The table below lists the calculated defect formation energy, outward shift of the neighbours and maximum shift of a host atom of 6 aluminium vacancies. All values were obtained with PET-OMAD-S+D3(BJ) in UPET.

| crystal | crystal structure | defect | defect formation energy (eV) | mean outward shift of neighbours (Å) | max. shift of a host atom (Å) |
|---|---|---|---|---|---|
| Al4SbP3 | Cm | Al vacancy (site 4 of 4), cell of 31 atoms | 4.18 | -0.2 | 0.28 |
| AlInS3 | R3c | Al vacancy, cell of 29 atoms | 5.75 | 0.0 | 0.35 |
| AlAs | Pa-3 | Al vacancy, cell of 31 atoms | 2.62 | -0.1 | 0.37 |
| AlGa2As3 | Cm | Al vacancy (site 1 of 2), cell of 23 atoms | 3.42 | -0.2 | 0.37 |
| Al3Ga2Sb5 | R3m | Al vacancy (site 1 of 3), cell of 29 atoms | 2.20 | -0.4 | 0.64 |
| Al4SbAs2P | Pm | Al vacancy (next to 3 As and 1 Sb), cell of 31 atoms | 2.66 | -0.3 | 0.83 |

Crystals with a larger maximum shift of a host atom tend to have a lower defect formation energy. An exception is the Al vacancy in AlInS3: its maximum shift of a host atom is larger than that of the Al vacancy in Al4SbP3 (0.35 Å against 0.28 Å), yet its defect formation energy is higher (5.75 eV against 4.18 eV). For the 3 crystals that contain antimony, the mean maximum shift of a host atom comes to 0.58 Å, against 0.36 Å for all others. Among these crystals, the Al vacancy in Al4SbAs2P has the largest maximum shift of a host atom at 0.83 Å, while the Al vacancy in Al4SbP3 has the smallest at 0.28 Å. The defect energies are for neutral defects, where atoms are exchanged with the pure elements.